This table covers 9 crystals of space group Immm that contain oxygen. Their volume per atom and band gap come from LDA calculations run in GPAW 26.7.0. Band gaps calculated with LDA are usually smaller than measured ones. LDA usually gives volumes slightly smaller than measured, and so densities slightly too high.

\begin{tabular}{lrr}
\hline
crystal & volume per atom (Å³) & band gap (eV) \\
\hline
Si2GeSnO8 & 9.09 & 2.73 \\
ZrTiSi2O8 & 9.49 & 1.33 \\
ZrTiGe2O8 & 10.26 & 1.42 \\
TiGeO4 & 11.07 & 3.02 \\
Hf3TiO8 & 11.65 & 2.64 \\
ZrHf2TiO8 & 11.67 & 2.63 \\
Ca2CuO3 & 11.82 & 0.00 \\
Sr2CuO3 & 13.77 & 0.00 \\
Ba2CuO3 & 16.24 & 0.00 \\
\hline
\end{tabular}

The volume per atom barely differs between Hf3TiO8 (11.65 Å³) and Ca2CuO3 (11.82 Å³), while the band gap does: 2.64 eV against 0.00 eV. Where the volume per atom is larger, the band gap is usually smaller. The tendency fails for Hf3TiO8 and ZrTiSi2O8. Although Hf3TiO8 has the larger volume per atom, 11.65 Å³ against 9.49 Å³, its band gap of 2.64 eV is larger than the 1.33 eV of ZrTiSi2O8. Split by whether they contain copper, the crystals differ in mean band gap: 0.00 eV for those 3, 2.29 eV for the others.